### Results for point defects in crystals that contain iridium: maximum atomic spin moment and density of states near the Fermi level

Each of the 7 point defects in crystals that contain iridium in the table has its maximum atomic spin moment and density of states near the Fermi level listed, as calculated with PBE in GPAW.

```
crystal   crystal structure                                                                         defect  max. spin moment of an atom (μB)  DOS within 0.4 eV of the Fermi level (states/eV per atom)
Cu3Pt2Ir               P3m1                                                                       12.5% Ga                             0.008                                                       0.76
CoIr                   R-3m  Co-on-Ir antisite, −1.5% biaxial strain in the (0001) plane, cell of 32 atoms                             1.628                                                       1.37
Co2Ir                  Immm          Ir vacancy, +4.5% biaxial strain in the (010) plane, cell of 23 atoms                             1.668                                                       1.54
IrRu3O8                Cmmm                                                     Cr-doped, cell of 24 atoms                             2.055                                                       0.57
Mn2FeIr             Heusler                                            Ir-on-Mn antisite, cell of 32 atoms                             2.687                                                       1.04
Ir                      hcp                                                                       6.25% Mn                             2.733                                                       1.19
AlCoIr2               P-3m1                                                     Fe-doped, cell of 32 atoms                             2.819                                                       0.83
```

Sorting the crystals by maximum atomic spin moment leaves the densities of states near the Fermi level without a clear trend.